This entry collects lattice parameter a and bulk modulus of 14 crystals with the half-Heusler structure, each obtained with PBE in VASP.

| crystal | a (Å) | bulk modulus (GPa) |
|---|---|---|
| TiRuTe | 6.134 | 146.3 |
| AlCuPt | 5.868 | 127.7 |
| ZnAlAu | 6.078 | 91.8 |
| AlInPd | 6.224 | 92.5 |
| YRuBi | 6.667 | 89.5 |
| CdCuSb | 6.388 | 67.6 |
| YNiSb | 6.363 | 90.1 |
| MgCuSn | 6.248 | 63.6 |
| NaLiS | 6.207 | 32.9 |
| MgPtSb | 6.351 | 88.8 |
| NiPtSi | 5.614 | 188.0 |
| MgCuSb | 6.252 | 66.9 |
| TiCoSb | 5.890 | 141.7 |
| VCoSi | 5.417 | 192.6 |

The bulk modulus ranges from 32.9 GPa for NaLiS to 192.6 GPa for VCoSi. As a rule, though not strictly, the lattice parameter a falls as the bulk modulus rises in this table. Compare YRuBi with NaLiS: the bulk modulus is 89.5 GPa against 32.9 GPa, while the lattice parameter a is 6.667 Å against 6.207 Å, so the lattice parameter a of YRuBi is larger despite its higher bulk modulus. YNiSb is also an exception: its bulk modulus of 90.1 GPa is higher than the 63.6 GPa of MgCuSn, yet its lattice parameter a of 6.363 Å is larger than that of MgCuSn (6.248 Å). Averaged over the 3 crystals that contain magnesium, the bulk modulus is 73.1 GPa, compared with 114.6 GPa for the rest.